The maximum gap near the Fermi level, change in volume per atom and distance to the site's neighbours of yttrium-doped crystals

Here I collect 11 yttrium-doped crystals together with their maximum gap near the Fermi level, change in volume per atom and distance to the site's neighbours. All values come from my own PBEsol calculations in the unnamed code.

```
crystal    crystal structure                     defect  max. gap near the Fermi level (eV)  change in volume (%)  mean distance to neighbours (Å)
InP              zinc blende  Y-doped, cell of 32 atoms                               0.779                   1.3                           2.6719
LiZrAlPd               F-43m  Y-doped, cell of 32 atoms                               0.811                   1.6                           2.7932
ThSnI6                 P-31c  Y-doped, cell of 32 atoms                               1.629                  -2.5                           2.9985
MgZnO2                Pmc2_1  Y-doped, cell of 32 atoms                               1.967                   3.5                           2.1397
BaTiO3                  P4mm  Y-doped, cell of 40 atoms                               2.046                  -1.8                           2.7498
ScAl2InN4                I-4  Y-doped, cell of 32 atoms                               2.198                   1.5                           2.2066
CuScO2              P6_3/mmc  Y-doped, cell of 32 atoms                               2.275                   2.5                           2.2211
TiSnPb2O6               P4mm  Y-doped, cell of 40 atoms                               2.313                   3.6                           2.2307
CaSc2O4                 Cmcm  Y-doped, cell of 42 atoms                               2.636                  -0.4                           2.3241
La2Ti2O7              Cmc2_1  Y-doped, cell of 44 atoms                               2.886                  -0.9                           2.6697
Sc6TeO12                 R-3  Y-doped, cell of 38 atoms                               3.477                   1.7                           2.2372
```

If we sort the table by distance to the site's neighbours, Y-doped MgZnO2 comes at one end with 2.1397 Å and Y-doped ThSnI6 at the other with 2.9985 Å. Where the distance to the site's neighbours is larger, the change in volume per atom is mostly smaller. I would point to Y-doped LiZrAlPd and Y-doped CaSc2O4 as a case that goes against this. Although Y-doped LiZrAlPd has the larger distance to the site's neighbours (2.7932 Å, compared with 2.3241 Å), its change in volume per atom (1.6 %) is larger than that of Y-doped CaSc2O4 (-0.4 %). The 4 crystals that contain scandium have a mean distance to the site's neighbours of 2.2473 Å, the others one of 2.6076 Å.